Using SevenNet-l3i5 in SevenNet 0.13.0, we calculated the densities of 16 crystals that contain silicon, which the table below summarizes. Mean atomic masses are obtained from the formula and are not results of the calculations.

```
crystal                mean atomic mass (u)  density (g/cm³)
CoIrSi2 (P2_1)                        76.83            10.35
Hf4SiGeSn2O16 (P-4m2)                 54.50             7.31
HfTiSi2 (P2_1/m)                      70.63             7.24
NiPdSi2 (Pmn2_1)                      55.32             6.72
NiPdSi2 (P2_1/m)                      55.32             6.72
Ti4PtSi3 (Pm)                         58.85             6.21
HfTiSi2O8 (I-4m2)                     34.21             5.41
ZrSiO4 (P2_12_12)                     30.55             4.88
VSi2 (I4/mmm)                         35.70             4.63
Ba3EuSi8 (Cmmm)                       65.72             4.45
ScGaSiGeO7 (P1)                       29.76             4.24
Si5GeN8 (I-4)                         23.22             3.84
Si7C9 (P3m1)                          19.04             3.15
SiC (Imm2)                            20.05             2.90
Si11Ge (P3m1)                         31.80             2.55
TiSi3O8 (C2)                          21.68             2.03
```

The density spans from 2.03 g/cm³ for TiSi3O8 to 10.35 g/cm³ for CoIrSi2. A higher density is, in most cases, accompanied by a higher mean atomic mass. Compared with Ba3EuSi8, Hf4SiGeSn2O16 has a higher density (7.31 g/cm³ against 4.45 g/cm³) but a lower mean atomic mass (54.50 u against 65.72 u), contrary to the trend. The volume per atom of Ba3EuSi8, 24.5 Å³, exceeds that of Hf4SiGeSn2O16, 12.4 Å³. This accounts for the lower density of Ba3EuSi8, even though its atoms are heavier. Si5GeN8 and Si11Ge likewise do not follow the tendency. The density is higher for Si5GeN8 (3.84 g/cm³) than for Si11Ge (2.55 g/cm³), whereas the mean atomic mass is lower for Si5GeN8 (23.22 u) than for Si11Ge (31.80 u). More room per atom makes Si11Ge the less dense of the two. With 20.7 Å³ per atom against 10.0 Å³ for Si5GeN8, it is less dense despite its heavier atoms.